## Crystals that contain aluminium: estimated Vickers hardness, mean nearest-neighbour distance and Debye temperature

This page collects 6 crystals that contain aluminium together with their estimated Vickers hardness, mean nearest-neighbour distance and Debye temperature, which we calculated with PBE using VASP.

```
crystal             estimated Vickers hardness (GPa)  mean nearest-neighbour distance (Å)  elastic Debye temperature (K)
Al4SbAsP2 (P-42m)                                5.9                               2.4577                         403.33
AlB3P4 (P-43m)                                  15.4                               2.0631                         834.94
Al2GaInN4 (Pm)                                  14.0                               1.9363                         617.70
AlSb (zinc blende)                               4.3                               2.6987                         281.78
AlBAs2 (P-4m2)                                   9.3                               2.2373                         475.22
Al3GaIn2Sb6 (P3m1)                               3.6                               2.7286                         233.43
```

Crystals with a larger mean nearest-neighbour distance mostly have a lower Debye temperature, although the trend is not strict. One exception to this is AlB3P4, which has a larger mean nearest-neighbour distance than Al2GaInN4 (2.0631 Å against 1.9363 Å), yet its Debye temperature of 834.94 K is higher than the 617.70 K of Al2GaInN4. Al3GaIn2Sb6 shows the largest mean nearest-neighbour distance in this set, 2.7286 Å, and Al2GaInN4 the smallest, 1.9363 Å.